### Films with (10-10) faces: mean nearest-neighbour distance, band gap and surface energy

Below are the mean nearest-neighbour distance, band gap and surface energy of 6 films with (10-10) faces. They were calculated with r2SCAN+D4. The program was the unnamed code.

```
crystal,crystal structure,film,mean nearest-neighbour distance (Å),band gap (eV),surface energy (J/m²)
GaCuO2(10-10),R-3m,6.9 Å,1.84,0.000,2.163
LaCuO2(10-10),R-3m,7.8 Å,1.89,0.000,1.801
AlP(10-10),wurtzite,10.0 Å,2.31,2.172,1.028
CdS(10-10),wurtzite,10.7 Å,2.48,1.881,0.512
In2S3(10-10),R-3c,5.7 Å,2.42,2.325,0.495
CdTe(10-10),wurtzite,16.2 Å,2.79,1.591,0.315
```

The mean nearest-neighbour distance ranges from 1.84 Å for GaCuO2(10-10) to 2.79 Å for CdTe(10-10). Crystals with a larger mean nearest-neighbour distance mostly have a lower surface energy. Compare CdS(10-10) with In2S3(10-10). The mean nearest-neighbour distance is larger for CdS(10-10) (2.48 Å against 2.42 Å). The surface energy is higher for CdS(10-10) (0.512 J/m² against 0.495 J/m²). This runs against the tendency.